Table of band gap and mean nearest-neighbour distance for crystals of space group Cmce

Calculated values of band gap and mean nearest-neighbour distance for 8 crystals of space group Cmce follow. All runs used r2SCAN+rVV10 in VASP 6.6.1.

| crystal | band gap (eV) | mean nearest-neighbour distance (Å) |
|---|---|---|
| CO2 | 7.156 | 1.17 |
| GeO | 2.066 | 1.93 |
| Se2C | 2.016 | 1.70 |
| SnO | 1.570 | 2.14 |
| Te2C | 0.567 | 1.91 |
| Ga | 0.000 | 2.48 |
| In | 0.000 | 2.84 |
| Ag2Te | 0.000 | 2.87 |

The band gap tends to be smaller where the mean nearest-neighbour distance is larger. GeO runs against this: its mean nearest-neighbour distance is larger than that of Se2C (1.93 Å against 1.70 Å), but its band gap is larger (2.066 eV against 2.016 eV). Averaged over the 3 crystals that contain oxygen, the band gap is 3.597 eV. The remaining crystals average 0.517 eV.